**Calculated density of states near the Fermi level and substitution energy of point defects in crystals that contain germanium**

The table below lists the density of states near the Fermi level and substitution energy of 16 point defects in crystals that contain germanium. I calculate all values with PBE in GPAW 26.7.0.

| crystal | crystal structure | defect | DOS within 0.4 eV of the Fermi level (states/eV per atom) | substitution energy (eV) |
|---|---|---|---|---|
| Al3Pd4Ge | R3 | Si-doped, cell of 32 atoms | 0.2 | -0.278 |
| LiBe2GePb | P4/nmm | Si-doped, cell of 30 atoms | 0.2 | -0.012 |
| V6OsGe | Pm-3 | Sb-doped, cell of 32 atoms | 0.9 | 0.880 |
| PdIrGe | P4/nmm | Au-doped, cell of 24 atoms | 0.6 | 0.378 |
| WSiGe | Cmcm | Sn-doped, cell of 36 atoms | 0.2 | 1.697 |
| Ge3Sn | R3m | In-doped, cell of 28 atoms | 0.2 | 0.693 |
| Ta2NbGe6 | C222 | W-doped, cell of 36 atoms | 0.3 | 1.054 |
| Si4Ge3C | Amm2 | Bi-doped, cell of 32 atoms | 0.1 | -0.465 |
| Li2CdSiGe2 | R3m | Pb-doped, cell of 24 atoms | 0.3 | 1.826 |
| Si4GeSn3 | Cm | Sb-doped, cell of 32 atoms | 0.1 | 0.563 |
| Ti9WGe6 | Amm2 | Si-doped, cell of 32 atoms | 0.8 | -0.322 |
| AuGe2SbTe5 | P3m1 | I-doped, cell of 36 atoms | 0.5 | -0.163 |
| Si2Ge5Sn | P3m1 | Tl-doped, cell of 32 atoms | 0.1 | 0.686 |
| SiGe3Sn2 | P3m1 | In-doped, cell of 24 atoms | 0.1 | 0.240 |
| Ti3V2Ge3 | P6_3/mcm | Fe-doped, cell of 32 atoms | 0.8 | 0.722 |
| Ge | R-3 | In-doped, cell of 32 atoms | 0.2 | 0.376 |

Between the density of states near the Fermi level and the substitution energy, this table shows no clear relation. Of all the crystals here, Pb-doped Li2CdSiGe2 comes out with the highest substitution energy (1.826 eV), while Bi-doped Si4Ge3C has the lowest (-0.465 eV).

All defects here are neutral. Their energies assume that atoms are exchanged with the pure elements.